**Computed lattice parameter b, lattice parameter c and transverse speed of sound for crystals of space group P2/m that contain molybdenum**

Calculated with PBEsol in VASP, the lattice parameter b, lattice parameter c and transverse speed of sound of 7 crystals of space group P2/m that contain molybdenum are collected in the table below.

| crystal | b (Å) | c (Å) | transverse speed of sound (km/s) |
|---|---|---|---|
| NbMo3 | 4.4722 | 5.240 | 3.33 |
| TaWMo2 | 4.4577 | 5.261 | 2.91 |
| TaNbMo2 | 4.4559 | 5.304 | 2.60 |
| WMo3 | 4.4333 | 5.202 | 3.24 |
| TiMo3 | 4.3914 | 5.146 | 3.14 |
| TiTaMo2 | 4.3648 | 5.271 | 2.39 |
| HfTiMo2 | 4.3313 | 5.360 | 2.20 |

In general, a higher transverse speed of sound goes with a smaller lattice parameter c in this table. An exception is NbMo3 against TiMo3: NbMo3 has the higher transverse speed of sound of the two (3.33 km/s against 3.14 km/s), yet its lattice parameter c of 5.240 Å is larger than that of TiMo3 (5.146 Å). Averaged over the 3 crystals that contain titanium, the transverse speed of sound comes to 2.58 km/s. For the others the mean is 3.02 km/s.